Table of longitudinal speed of sound and bulk modulus for crystals of three elements

The table lists the longitudinal speed of sound and bulk modulus of 16 crystals of three elements, calculated with MACE-MPA-0 in MACE. Unlike the other columns, the mean atomic mass follows directly from each formula.

| crystal | longitudinal speed of sound (km/s) | mean atomic mass (u) | bulk modulus (GPa) |
|---|---|---|---|
| In2PbO4 (Cc) | 2.9 | 71.5 | 33.2 |
| La2GaCu (P4/mmm) | 3.4 | 102.8 | 48.2 |
| Sr3PN (Pm-3m) | 4.3 | 61.6 | 40.3 |
| FeNiPd2 (P4/mmm) | 5.3 | 81.8 | 171.8 |
| TaBO4 (I4_1/amd) | 7.7 | 42.6 | 262.2 |
| NbCuO3 (R-3c) | 6.8 | 40.9 | 192.9 |
| Li2GeSe3 (Cm) | 3.0 | 53.9 | 20.2 |
| Zr2InN3 (Immm) | 6.3 | 56.5 | 198.9 |
| ZnSnCl6 (R-3) | 3.3 | 49.6 | 18.9 |
| Be3PbO4 (P-62c) | 6.1 | 37.3 | 130.2 |
| Co10AgPd3 (Pm) | 5.5 | 72.6 | 175.3 |
| TaNb4P5 (C2/m) | 5.7 | 70.7 | 146.7 |
| Ni2Pd4Ge3 (Amm2) | 4.3 | 84.6 | 141.6 |
| GdCdHg (P6_3/mmc) | 3.0 | 156.8 | 55.5 |
| ZrCr4N5 (R-3m) | 6.8 | 36.9 | 187.7 |
| NbVMn (Imma) | 6.5 | 66.3 | 219.9 |

The longitudinal speed of sound is highest for TaBO4 (7.7 km/s) and lowest for In2PbO4 (2.9 km/s). The bulk modulus and the longitudinal speed of sound tend to rise together: a higher bulk modulus usually goes with a higher longitudinal speed of sound. The tendency does not hold for FeNiPd2 and Be3PbO4. Although the bulk modulus of FeNiPd2, 171.8 GPa, is higher than that of Be3PbO4, 130.2 GPa, its longitudinal speed of sound of 5.3 km/s is lower than the 6.1 km/s of Be3PbO4. The 3 crystals that contain niobium have a mean longitudinal speed of sound of 6.3 km/s, the others one of 4.8 km/s.